## Computed formation energy and mean nearest-neighbour distance across crystals of space group Pmma

The values below are formation energy and mean nearest-neighbour distance of 13 crystals of space group Pmma, computed with PET-OMat-S as implemented in UPET.

```
crystal  formation energy (eV/atom)  mean nearest-neighbour distance (Å)
SrCa                          0.024                                4.033
SnPb                          0.156                                2.935
IrW                          -0.305                                2.736
IrMo                         -0.338                                2.726
CuAuSn2                      -0.099                                2.720
RhW                          -0.176                                2.720
HfTiGe2                      -0.463                                2.706
ZrHfCu2                      -0.139                                2.655
ZrTiCu2                      -0.072                                2.616
HfPtSi2                      -0.623                                2.573
CoW                           0.050                                2.570
TiTaSi4                      -0.425                                2.522
Si4GeSn                       0.094                                2.433
```

Sorting by mean nearest-neighbour distance gives no clear order in formation energy. For the 3 crystals that contain hafnium, the mean formation energy comes to -0.408 eV/atom. The remaining crystals average -0.109 eV/atom.